Results for crystals that contain magnesium: density and volume per atom

Listed in the table are the density and volume per atom of 20 crystals that contain magnesium, computed with PBE using the VASP 6.6.1 code. The mean atomic mass was not obtained from the calculations but simply worked out from each formula.

```
crystal	structure	density (g/cm³)	volume per atom (Å³)	mean atomic mass (u)
CaMg4	Pm-3m	1.5	30.54	27.46
Mg3Be	P1	1.8	18.63	20.48
MgH	NiAs type	1.8	11.45	12.66
MgS	Cmmm	1.9	24.46	28.18
Mg5O	P6_3/mmc	2.1	18.20	22.92
Mg3SeS2	Fmmm	2.1	28.53	36.00
MgAlPS4	I-4	2.2	23.05	30.07
Mg2ZnS3	P-4m2	2.6	22.07	35.03
Mg2Si3N3	P-3m1	2.7	13.27	21.86
MgC2	CdI2 type	3.2	8.47	16.11
MgO	P-3m1	3.5	9.69	20.15
Mg2GeN	Immm	3.5	16.10	33.81
Ba3Mg	Cu3Au type	3.6	50.64	109.07
Mg2Zr3	P-3m1	4.1	26.30	64.46
MgZr2H6	P-3m1	4.4	8.90	23.64
MgTi2N3	P-3m1	4.6	9.77	27.01
Mg2Zn3O	P-3m1	4.9	14.71	43.46
MgBe2Te2O	P-3m1	5.0	17.53	52.25
MgCd3Te4	P-4m2	5.0	35.90	108.99
MgSn4N	F-43m	5.5	25.86	85.53
```

As a rule, though not without exceptions, the crystals whose volume per atom is larger also have a higher mean atomic mass. CaMg4 and MgBe2Te2O are an example that does not fit. Although the volume per atom of CaMg4 is larger (30.54 Å³, versus 17.53 Å³ for MgBe2Te2O), its mean atomic mass is lower (27.46 u, versus 52.25 u). Ba3Mg stands out with the largest volume per atom in the table (50.64 Å³), while the smallest volume per atom belongs to MgC2 (8.47 Å³).

Volumes calculated with PBE tend to be slightly larger than measured ones. As a result, the densities come out slightly too low.